Crystals with the wurtzite structure: lattice parameter a and maximum zone-centre phonon frequency without LO shift

For 15 crystals with the wurtzite structure, the following table gives the lattice parameter a and maximum zone-centre phonon frequency without LO shift as calculated with WC in SIESTA.

| crystal | a (Å) | max. phonon at Γ, no LO shift (cm⁻¹) |
|---|---|---|
| AlN | 3.120 | 716.8 |
| GaN | 3.199 | 677.7 |
| BP | 3.205 | 819.9 |
| ZnO | 3.245 | 546.9 |
| AlP | 3.879 | 438.8 |
| ZnSe | 4.016 | 222.5 |
| GaAs | 4.017 | 268.1 |
| AlAs | 4.031 | 358.3 |
| CdS | 4.114 | 309.7 |
| SiSn | 4.248 | 347.5 |
| MgSe | 4.255 | 290.0 |
| GaSb | 4.335 | 227.3 |
| HgSe | 4.390 | 183.8 |
| CdTe | 4.599 | 155.6 |
| InSb | 4.624 | 181.4 |

The maximum zone-centre phonon frequency without LO shift ranges from 155.6 cm⁻¹ for CdTe up to 819.9 cm⁻¹ for BP. As a rule of thumb, the maximum zone-centre phonon frequency without LO shift tends to be lower where the lattice parameter a is larger. There are exceptions. Not all crystals follow this pattern. The lattice parameter a is larger for SiSn (4.248 Å) than for ZnSe (4.016 Å), whereas the maximum zone-centre phonon frequency without LO shift of SiSn (347.5 cm⁻¹) is higher than that of ZnSe (222.5 cm⁻¹). The series AlN 716.8 cm⁻¹, AlP 438.8 cm⁻¹, AlAs 358.3 cm⁻¹ changes only one element, each time to the next one down the group, and the maximum zone-centre phonon frequency without LO shift goes down every time. On average, the maximum zone-centre phonon frequency without LO shift is 232.1 cm⁻¹ for the 3 crystals that contain selenium and 420.7 cm⁻¹ for the rest. The lattice parameter a of BP, 3.205 Å, is very close to that of ZnO, 3.245 Å. Their maximum zone-centre phonon frequency without LO shift is not: 819.9 cm⁻¹ for BP and 546.9 cm⁻¹ for ZnO.